Here I report calculated elastic constant C33, maximum zone-centre phonon frequency without LO shift and mean nearest-neighbour distance for 9 crystals of space group P-42m. All values come from MACE-MPA-0 calculations carried out in MACE 0.3.16. Whether all of these crystals can actually be made is not addressed by the calculations, and some of them exist only on paper.

```
crystal     C33 (GPa)  max. phonon at Γ, no LO shift (cm⁻¹)  mean nearest-neighbour distance (Å)
Si14GeC        111.53                                 452.0                                2.245
Si14GePb       116.24                                 425.6                                2.398
ScIn6BN8       170.19                                 696.1                                1.987
Sc2Ga5InN8     176.94                                 661.2                                2.007
AlIn6BN8       182.20                                 714.7                                1.922
ScAl2GaN4      260.91                                 692.0                                1.950
ZrHf2NbO8      321.10                                 681.9                                2.038
AlGaB2N4       385.23                                 861.6                                1.707
Hf2TiNbO8      438.81                                 675.5                                1.971
```

At the upper end of the maximum zone-centre phonon frequency without LO shift values lies AlGaB2N4 with 861.6 cm⁻¹. At the lower end lies Si14GePb with 425.6 cm⁻¹. Across the table, the mean nearest-neighbour distance and the maximum zone-centre phonon frequency without LO shift broadly move in opposite directions. An exception: ScIn6BN8 has a larger mean nearest-neighbour distance than ScAl2GaN4 (1.987 Å against 1.950 Å), yet its maximum zone-centre phonon frequency without LO shift of 696.1 cm⁻¹ is higher than the 692.0 cm⁻¹ of ScAl2GaN4. The mean maximum zone-centre phonon frequency without LO shift is 725.1 cm⁻¹ for the 5 crystals that contain nitrogen and 558.8 cm⁻¹ for those that do not.